Reading a table of crystals of three elements: longitudinal speed of sound, bulk modulus, elastic constant C44 and mean nearest-neighbour distance

The table below lists the longitudinal speed of sound, bulk modulus, elastic constant C44 and mean nearest-neighbour distance of 8 crystals of three elements, all calculated with r2SCAN in GPAW.

```
crystal,longitudinal speed of sound (km/s),bulk modulus (GPa),C44 (GPa),mean nearest-neighbour distance (Å)
Ga2BP3 (P3m1),7.12,104.31,61.87,2.17
Al3SbP2 (P3m1),6.50,74.98,37.51,2.42
MgSiAs2 (I-42d),5.53,67.07,47.38,2.43
ScNiP (half-Heusler),7.02,140.06,79.20,2.45
ZnCd2Se3 (P3m1),3.81,54.84,15.58,2.55
NbAlRu2 (Heusler),6.81,246.94,127.85,2.67
Li2TlPb (Heusler),2.44,33.39,20.98,3.03
CsCdI3 (cubic perovskite),2.76,22.36,10.02,3.24
```

Crystals with a higher bulk modulus tend, on the whole, to have a higher longitudinal speed of sound as well. This does not hold for every pair. Although the bulk modulus of NbAlRu2 (246.94 GPa) is higher than that of Ga2BP3 (104.31 GPa), the longitudinal speed of sound of NbAlRu2 is lower: 6.81 km/s against 7.12 km/s. Averaged over the 3 crystals that contain phosphorus, the longitudinal speed of sound comes to 6.88 km/s, compared with 4.27 km/s for the rest.